We calculated the transverse speed of sound, elastic constant C44 and band gap of 15 crystals that contain lutetium. The method was PBEsol, and the runs were done in the unnamed code.

| crystal | structure | transverse speed of sound (km/s) | C44 (GPa) | band gap (eV) |
|---|---|---|---|---|
| Lu3InN4 | I4/mmm | 3.4 | 131 | 0.59 |
| Lu2Sn2O7 | Fd-3m | 3.4 | 89 | 2.71 |
| LuPt4P2 | P4_2/mnm | 1.8 | 56 | 0.00 |
| Lu5Y2GaN8 | P4/mmm | 3.7 | 132 | 0.00 |
| LuYV2O8 | I-4 | 3.2 | 58 | 2.66 |
| LuScAs2O8 | I-4m2 | 3.4 | 75 | 3.81 |
| Lu2C | R-3m | 2.0 | 19 | 0.00 |
| Lu2Ge2O7 | Fd-3m | 3.8 | 115 | 3.29 |
| Lu5Sn3 | P6_3/mcm | 2.3 | 47 | 0.00 |
| LuB2C2 | P4/mbm | 4.1 | 88 | 0.00 |
| Lu2Mn2O7 | Fd-3m | 3.8 | 118 | 1.17 |
| Lu4Zn2CuIr | R-3m | 2.0 | 40 | 0.00 |
| Lu3MgO | Pm-3m | 2.5 | 61 | 0.00 |
| LiLu | CsCl type | 1.9 | 32 | 0.00 |
| LuIn3 | Cu3Au type | 1.7 | 30 | 0.00 |

Lu5Y2GaN8 has the highest elastic constant C44 here, 132 GPa. Lu2C has the lowest, 19 GPa. Now compare the transverse speed of sound with the elastic constant C44. Crystals whose transverse speed of sound is higher mostly have a higher elastic constant C44 too. This is a tendency, not a strict rule. Not every pair follows this. For LuB2C2, the transverse speed of sound is 4.1 km/s, above the 3.4 km/s of Lu3InN4. But the elastic constant C44 of LuB2C2 is 88 GPa, which is lower than the 131 GPa of Lu3InN4. Here is another exception. Lu2C has the higher transverse speed of sound, 2.0 km/s against 1.8 km/s for LuPt4P2. Still, its elastic constant C44 is lower: 19 GPa against 56 GPa.